### Calculated density and volume per atom of crystals of space group Pmm2 that contain tellurium

The density and volume per atom below were calculated for 7 crystals of space group Pmm2 that contain tellurium with SevenNet-0, using SevenNet. The mean atomic mass is not a calculated result. It follows from the formula.

| crystal | mean atomic mass (u) | density (g/cm³) | volume per atom (Å³) |
|---|---|---|---|
| Cd4TeSeS2 | 90.0 | 5.080 | 29.44 |
| ZnCdTeSe | 96.1 | 5.385 | 29.63 |
| ZnHgTeSe | 118.1 | 6.524 | 30.07 |
| MgZn2Te3 | 89.6 | 4.782 | 31.13 |
| Zn2Hg2Te3Se | 124.2 | 6.545 | 31.51 |
| Cd4Te3Se | 113.9 | 5.446 | 34.74 |
| Cd2Hg2Te3Se | 136.0 | 6.427 | 35.13 |

Density ranges from 4.782 g/cm³ for MgZn2Te3 to 6.545 g/cm³ for Zn2Hg2Te3Se. A higher mean atomic mass tends to go with a higher density. Against this tendency, the mean atomic mass of Cd2Hg2Te3Se exceeds that of ZnHgTeSe (136.0 u against 118.1 u), while its density is lower: 6.427 g/cm³ against 6.524 g/cm³. Mean atomic mass in u, divided by volume per atom in Å³ and multiplied by 1.6605, gives the density in g/cm³. Mean density: 6.499 g/cm³ for the 3 crystals that contain mercury, 5.173 g/cm³ for the rest. Such calculations say nothing about whether every one of these crystals can be made, and some have been described only on paper.